# Table of point defects in crystals that contain selenium with maximum shift of a host atom and outward shift of the neighbours

This table holds maximum shift of a host atom and outward shift of the neighbours of 13 point defects in crystals that contain selenium. None of it is measured. I calculated everything with PBEsol in VASP.

\begin{tabular}{lrrrr}
\hline
crystal & crystal structure & defect & max. shift of a host atom (Å) & mean outward shift of neighbours (Å) \\
\hline
HfSeS & – & S-on-Se antisite, sheet, cell of 36 atoms & 0.02 & -0.02 \\
SnPb3Se4 & Pm-3m & Sn-on-Se antisite (next to 4 Pb and 2 Sn), cell of 32 atoms & 0.05 & 0.04 \\
GeSb2Te2Se2 & R-3m & Se-on-Te antisite, cell of 28 atoms & 0.07 & 0.00 \\
ZnSe2 & Pa-3 & Se-on-Zn antisite, cell of 24 atoms & 0.12 & 0.11 \\
PdPtTe2Se2 & P3m1 & Te vacancy (next to 3 Pd), cell of 23 atoms & 0.12 & 0.04 \\
Cd4TeSeS2 & Amm2 & S-on-Te antisite, cell of 32 atoms & 0.21 & -0.21 \\
ZrHfSe4 & – & Hf vacancy, sheet, cell of 35 atoms & 0.24 & -0.02 \\
MgZnSe2 & R3m & Zn vacancy, cell of 27 atoms & 0.24 & -0.04 \\
Ge3Sn2Te2Se3 & Cm & Te-on-Sn antisite (6-fold site), cell of 30 atoms & 0.25 & 0.08 \\
Mg2Zn4Te3Se3 & P3m1 & Mg vacancy (next to 3 Se and 1 Te), cell of 35 atoms & 0.27 & -0.20 \\
Zn2TeSe & R3m & Zn vacancy (next to 1 Se and 3 Te), cell of 27 atoms & 0.29 & -0.25 \\
AgSe & zinc blende & Se vacancy, cell of 31 atoms & 0.68 & 0.68 \\
Mg3HgSeS3 & Pm & Se vacancy, cell of 31 atoms & 1.00 & -0.15 \\
\hline
\end{tabular}

The Se vacancy in Mg3HgSeS3 has the largest maximum shift of a host atom in the table, 1.00 Å. The S-on-Se antisite in HfSeS has the smallest, 0.02 Å. I find no clear relation between the maximum shift of a host atom and the outward shift of the neighbours in this table. Crystals that contain magnesium (3 of them) show a mean maximum shift of a host atom of 0.50 Å. The others show 0.20 Å.